### Crystals of two elements: band gaps

This entry covers 14 crystals of two elements. Their band gaps were calculated with G0W0@r2SCAN, using VASP 6.6.1. Before these calculations, each structure had been relaxed with r2SCAN+rVV10. The mean atomic mass is given for reference. It follows from the formula alone.

| crystal | structure | band gap (eV) | mean atomic mass (u) |
|---|---|---|---|
| CO2 | Cmce | 10.716 | 14.7 |
| CO2 | P4_2/mnm | 10.704 | 14.7 |
| CO2 | R-3c | 10.776 | 14.7 |
| CS2 | rutile | 5.425 | 25.4 |
| MoO3 | Cmcm | 0.677 | 36.0 |
| CoCl2 | CdI2 type | 3.314 | 43.3 |
| CoCl2 | fluorite | 3.453 | 43.3 |
| GeSe | Pnma | 1.347 | 75.8 |
| WS2 | P6_3/mmc | 1.511 | 82.7 |
| Te2C | rutile | 1.891 | 89.1 |
| SnSe | Pnma | 1.054 | 98.8 |
| PbO | P4/nmm | 1.971 | 111.6 |
| WSe2 | P6_3/mmc | 1.408 | 113.9 |
| WTe2 | P6_3/mmc | 1.155 | 146.3 |

Crystals with a higher mean atomic mass mostly have a smaller band gap. The tendency has exceptions. Compare PbO with MoO3. The mean atomic mass of PbO is higher, at 111.6 u versus 36.0 u. Its band gap, at 1.971 eV versus 0.677 eV, is larger all the same. The largest band gap here is 10.776 eV, for CO2 (R-3c). The smallest is 0.677 eV, for MoO3.